### Minimum optical phonon frequency, effective hole mass, minimum direct gap and refractive index for a set of crystals of four elements

Each row is one of 10 crystals of four elements. The columns give the minimum optical phonon frequency, effective hole mass, minimum direct gap and refractive index. These were calculated in Quantum ESPRESSO with PBE.

| crystal | min. optical phonon at Γ (cm⁻¹) | hole mass (mₑ) | minimum direct gap (eV) | long-wavelength refractive index |
|---|---|---|---|---|
| RbMgScN2 (P-4m2) | 41.8 | 1.6 | 2.16 | 2.180 |
| ZnBeCdS3 (P3m1) | 48.7 | 0.5 | 1.74 | 2.418 |
| KNaH2S2 (Pm) | 53.7 | 1.0 | 2.88 | 1.732 |
| ScAlInN3 (P-3m1) | 80.5 | 0.7 | 1.48 | 2.962 |
| YAlGaN3 (Cm) | 132.6 | 1.2 | 2.57 | 2.419 |
| CaHClO (P6_3mc) | 54.1 | 1.4 | 5.28 | 1.692 |
| LiMg6GaO8 (P4/mmm) | 130.0 | 1.4 | 2.93 | 1.868 |
| Zr2HfTiO8 (I-42m) | 96.3 | 1.7 | 3.58 | 2.351 |
| RbScCdN2 (P-4m2) | 40.9 | 1.6 | 1.32 | 2.395 |
| Mg2Zn2SeS3 (P3m1) | 50.5 | 0.4 | 1.76 | 2.281 |

The minimum direct gap and the refractive index tend to move in opposite directions. A larger minimum direct gap mostly goes with a lower refractive index. YAlGaN3 is an exception. Its minimum direct gap is larger than that of RbScCdN2 (2.57 eV against 1.32 eV). But its refractive index is higher: 2.419 against 2.395.